For 16 films that contain cadmium, ionisation energy and minimum direct gap were calculated with PBE, using GPAW 26.7.0. The results are collected below. The calculations start from structures that had already been relaxed with r2SCAN.

| crystal | crystal structure | film | ionisation energy (eV) | minimum direct gap (eV) |
|---|---|---|---|---|
| CdO(110) | zinc blende | 5.4 Å | 5.5 | 0.8 |
| MgCd2Te2Se(010) | Cm | 11.2 Å | 5.6 | 1.7 |
| Cd2PI(11-20) | P3m1 | 6.5 Å | 5.3 | 1.5 |
| Cd2Sn3O8(100) | C2/m | 10.6 Å | 6.3 | 1.6 |
| CdSiBi2(110) | I-42d | 11.5 Å | 4.1 | 0.4 |
| CsCdBr3(10-10) | P6_3/mmc | 19.8 Å | 5.7 | 3.0 |
| ZnCdTe2(11-20) | P3m1 | 6.6 Å | 5.4 | 2.0 |
| MgCdSeS(11-20) | P3m1 | 6.3 Å | 6.2 | 2.4 |
| ZnCd2Te3(100) | Imm2 | 6.7 Å | 5.2 | 1.6 |
| CdHgS2(100) | Pmn2_1 | 4.2 Å | 5.9 | 2.0 |
| CdSb(010) | Pbca | 8.3 Å | 4.5 | 0.9 |
| ZnCdTeSe(11-20) | R3m | 8.6 Å | 5.5 | 1.5 |
| ZnCdSe2(11-20) | P3m1 | 8.2 Å | 5.8 | 1.8 |
| CdS(110) | zinc blende | 12.4 Å | 6.0 | 1.5 |
| KCdSb(100) | P4/nmm | 19.2 Å | 3.2 | 0.3 |
| HgCdTe2(11-20) | R3m | 7.0 Å | 5.0 | 1.1 |

- Most crystals with a higher ionisation energy also have a larger minimum direct gap, with some exceptions.
- The trend does not always hold. CdS(110) has a higher ionisation energy than ZnCdTe2(11-20) (6.0 eV against 5.4 eV), yet its minimum direct gap is smaller: 1.5 eV compared with 2.0 eV.
- Cd2Sn3O8(100) and KCdSb(100) mark the two ends of the range in ionisation energy, with 6.3 eV and 3.2 eV.
- Averaged over the 3 crystals that contain sulfur, the ionisation energy is 6.0 eV. For the remaining crystals it is 5.2 eV.